# Calculated formation energy and transverse speed of sound of crystals that contain aluminium

The table lists the formation energy and transverse speed of sound of 14 crystals that contain aluminium, calculated with PET-OMat-S in UPET 0.3.1.

```
crystal             formation energy (eV/atom)  transverse speed of sound (km/s)
AlIn4N5 (C2/m)                           0.044                              3.54
AlGa2In3Sb6 (P31m)                      −0.105                              2.03
Al3Ga2Sb3As2 (R3m)                      −0.223                              2.65
AlIn5SbAs4P (Pm)                        −0.223                              2.23
AlIn5P6 (Pmm2)                          −0.292                              2.79
TaNb2Al7Ni2 (Cm)                        −0.302                              3.59
NbAl2Co (P4/mmm)                        −0.308                              3.53
Ti2AlMo (P4/mmm)                        −0.342                              3.19
TiTaAl6 (C2/m)                          −0.363                              4.05
Al3CoCu (P3m1)                          −0.392                              4.01
Sc2AlGa3N6 (P2/m)                       −0.812                              4.44
Zr4Al2CN (P-3m1)                        −0.915                              3.91
ScAl3GaInN6 (Cm)                        −1.043                              4.27
YSc2AlN4 (Cm)                           −1.611                              4.95
```

The transverse speed of sound is highest for YSc2AlN4, at 4.95 km/s, and lowest for AlGa2In3Sb6, at 2.03 km/s. A higher transverse speed of sound mostly goes with a lower formation energy, though not in every case. Compared with AlIn5P6, AlIn4N5 has a higher transverse speed of sound (3.54 km/s versus 2.79 km/s) and yet a higher formation energy (0.044 eV/atom versus −0.292 eV/atom).